Band gap and formation energy computed for crystals that contain oxygen

I calculated the band gap and formation energy of 16 crystals that contain oxygen with PBE, using GPAW, and the values are collected in the table below. Keep in mind that the mean atomic mass is not a computed result. It is fixed by the composition.

```json
[
  {"crystal": "MgMo2P2O10", "structure": "P1", "band gap (eV)": 0.3, "mean atomic mass (u)": 29.2, "formation energy (eV/atom)": -2.08},
  {"crystal": "GeFe2O4", "structure": "I-42m", "band gap (eV)": 0.0, "mean atomic mass (u)": 35.5, "formation energy (eV/atom)": -1.12},
  {"crystal": "TiSiSn2O8", "structure": "Immm", "band gap (eV)": 1.7, "mean atomic mass (u)": 36.8, "formation energy (eV/atom)": -2.12},
  {"crystal": "Al2WSnO8", "structure": "Cm", "band gap (eV)": 2.0, "mean atomic mass (u)": 40.4, "formation energy (eV/atom)": -2.26},
  {"crystal": "CaZr2SnO6", "structure": "Pmm2", "band gap (eV)": 2.9, "mean atomic mass (u)": 43.7, "formation energy (eV/atom)": -2.84},
  {"crystal": "ZrGeSn2O8", "structure": "I-4", "band gap (eV)": 1.9, "mean atomic mass (u)": 44.1, "formation energy (eV/atom)": -1.98},
  {"crystal": "Rb2Al2Sb2O7", "structure": "P-3m1", "band gap (eV)": 3.6, "mean atomic mass (u)": 44.6, "formation energy (eV/atom)": -2.12},
  {"crystal": "KLaMgWO6", "structure": "F-43m", "band gap (eV)": 2.6, "mean atomic mass (u)": 48.2, "formation energy (eV/atom)": -2.59},
  {"crystal": "Ca2LaTaO6", "structure": "I4/m", "band gap (eV)": 3.5, "mean atomic mass (u)": 49.6, "formation energy (eV/atom)": -2.96},
  {"crystal": "SiPbO4", "structure": "I4_1md", "band gap (eV)": 0.5, "mean atomic mass (u)": 49.9, "formation energy (eV/atom)": -1.49},
  {"crystal": "RuWO5", "structure": "Pmma", "band gap (eV)": 0.0, "mean atomic mass (u)": 52.1, "formation energy (eV/atom)": -1.56},
  {"crystal": "ZrHfO4", "structure": "Pban", "band gap (eV)": 4.3, "mean atomic mass (u)": 55.6, "formation energy (eV/atom)": -3.41},
  {"crystal": "VBi2AsO8", "structure": "I-4", "band gap (eV)": 2.4, "mean atomic mass (u)": 56.0, "formation energy (eV/atom)": -1.58},
  {"crystal": "ZnWO3", "structure": "R-3c", "band gap (eV)": 0.0, "mean atomic mass (u)": 59.4, "formation energy (eV/atom)": -1.48},
  {"crystal": "SnPbO3", "structure": "P4/mbm", "band gap (eV)": 1.4, "mean atomic mass (u)": 74.8, "formation energy (eV/atom)": -1.36},
  {"crystal": "WTeO2", "structure": "P4/mmm", "band gap (eV)": 0.0, "mean atomic mass (u)": 85.9, "formation energy (eV/atom)": -1.33}
]
```

There is a loose tendency for crystals with a larger band gap to have a lower formation energy. One case that goes against this is VBi2AsO8 and TiSiSn2O8: VBi2AsO8 has the larger band gap of the two (2.4 eV against 1.7 eV), yet its formation energy of -1.58 eV/atom is higher than the -2.12 eV/atom of TiSiSn2O8. Among the 3 crystals that contain zirconium, the mean formation energy is -2.74 eV/atom, compared with -1.85 eV/atom for the remaining ones. The formation energy ranges from -3.41 eV/atom for ZrHfO4 up to -1.12 eV/atom for GeFe2O4.